Mean nearest-neighbour distance and density computed for crystals of space group P3m1 that contain sulfur

For 11 crystals of space group P3m1 that contain sulfur, mean nearest-neighbour distance and density were calculated with LDA using the unnamed code and are tabulated below. These calculations do not show whether all of these crystals can be made. Some exist only on paper.

\begin{tabular}{lrr}
\hline
crystal & mean nearest-neighbour distance (Å) & density (g/cm³) \\
\hline
LiFeSeS & 2.1836 & 4.2 \\
Zn5CdS5O & 2.2234 & 4.7 \\
Zn6TeSe3S2 & 2.3693 & 5.3 \\
Zn8Te2Se3S3 & 2.3714 & 5.3 \\
NbRe3Se2S6 & 2.4064 & 8.0 \\
NbW3Se2S6 & 2.4226 & 7.7 \\
TaMo2SnSe3S5 & 2.4810 & 6.4 \\
Ga2Au2Se3S & 2.4943 & 7.5 \\
Mo2TeSe2S & 2.4993 & 7.1 \\
Cd6TeSe3S2 & 2.5616 & 5.7 \\
Hg6TeSe3S2 & 2.5844 & 8.2 \\
\hline
\end{tabular}

- At 2.5844 Å, the mean nearest-neighbour distance of Hg6TeSe3S2 is the largest mean nearest-neighbour distance in the table. At 2.1836 Å, that of LiFeSeS is the smallest mean nearest-neighbour distance.
- On the whole, the mean nearest-neighbour distance is larger where the density is higher.
- The trend does not hold for NbRe3Se2S6 and Cd6TeSe3S2. NbRe3Se2S6 has the higher density, 8.0 g/cm³ against 5.7 g/cm³, but its mean nearest-neighbour distance is smaller, 2.4064 Å against 2.5616 Å.